# Computed change in volume per atom and density of states near the Fermi level for a set of point defects in crystals that contain gallium

We calculated the change in volume per atom and density of states near the Fermi level of 14 point defects in crystals that contain gallium with PBEsol, using VASP, and collect the results in the table below.

```json
[
  {"crystal": "Ga2CuSiN4", "crystal structure": "P-6m2", "defect": "B-doped, cell of 32 atoms", "change in volume (%)": -0.088, "DOS within 0.4 eV of the Fermi level (states/eV per atom)": 0.1},
  {"crystal": "Ga4Sb3P", "crystal structure": "P-43m", "defect": "16.7% Se", "change in volume (%)": -0.874, "DOS within 0.4 eV of the Fermi level (states/eV per atom)": 0.2},
  {"crystal": "Nb3Ga", "crystal structure": "Pm-3n", "defect": "Si-doped, cell of 32 atoms", "change in volume (%)": -0.374, "DOS within 0.4 eV of the Fermi level (states/eV per atom)": 1.2},
  {"crystal": "Ga2SbAs", "crystal structure": "R3m", "defect": "Te-doped, cell of 28 atoms", "change in volume (%)": 1.192, "DOS within 0.4 eV of the Fermi level (states/eV per atom)": 0.1},
  {"crystal": "GaRu", "crystal structure": "P4/mmm", "defect": "25% In, −1.5% biaxial strain in the (001) plane", "change in volume (%)": 4.358, "DOS within 0.4 eV of the Fermi level (states/eV per atom)": 0.9},
  {"crystal": "MgGaAu", "crystal structure": "P-62m", "defect": "Ag-doped, cell of 27 atoms", "change in volume (%)": -0.350, "DOS within 0.4 eV of the Fermi level (states/eV per atom)": 0.3},
  {"crystal": "Ga3PN2", "crystal structure": "P6_3mc", "defect": "25% C", "change in volume (%)": 0.568, "DOS within 0.4 eV of the Fermi level (states/eV per atom)": 0.1},
  {"crystal": "Ga2In3Sb4As", "crystal structure": "R3m", "defect": "11.1% Pb", "change in volume (%)": 1.167, "DOS within 0.4 eV of the Fermi level (states/eV per atom)": 0.1},
  {"crystal": "GaInSe2", "crystal structure": "P4/mmm", "defect": "As-doped, cell of 32 atoms", "change in volume (%)": -0.857, "DOS within 0.4 eV of the Fermi level (states/eV per atom)": 0.4},
  {"crystal": "AlGaAu", "crystal structure": "I-4m2", "defect": "25% Ag, +4.5% biaxial strain in the (001) plane", "change in volume (%)": 0.016, "DOS within 0.4 eV of the Fermi level (states/eV per atom)": 0.3},
  {"crystal": "Li2GaIr", "crystal structure": "F-43m", "defect": "Zn-doped, cell of 32 atoms", "change in volume (%)": 0.108, "DOS within 0.4 eV of the Fermi level (states/eV per atom)": 0.3},
  {"crystal": "Al3Ga3PN5", "crystal structure": "P3m1", "defect": "C-doped, cell of 36 atoms", "change in volume (%)": 0.100, "DOS within 0.4 eV of the Fermi level (states/eV per atom)": 0.0},
  {"crystal": "Cr4AlGaC2", "crystal structure": "P-6m2", "defect": "Cd-doped, cell of 32 atoms", "change in volume (%)": 1.467, "DOS within 0.4 eV of the Fermi level (states/eV per atom)": 0.9},
  {"crystal": "CaGa", "crystal structure": "Cmcm", "defect": "25% Sn", "change in volume (%)": 7.482, "DOS within 0.4 eV of the Fermi level (states/eV per atom)": 0.6}
]
```

With a change in volume per atom of 7.482 %, CaGa with 25% Sn stands at the upper end of the range, while Ga4Sb3P with 16.7% Se, at -0.874 %, marks the lower end. Within this set, the change in volume per atom and the density of states near the Fermi level show no clear relation to each other.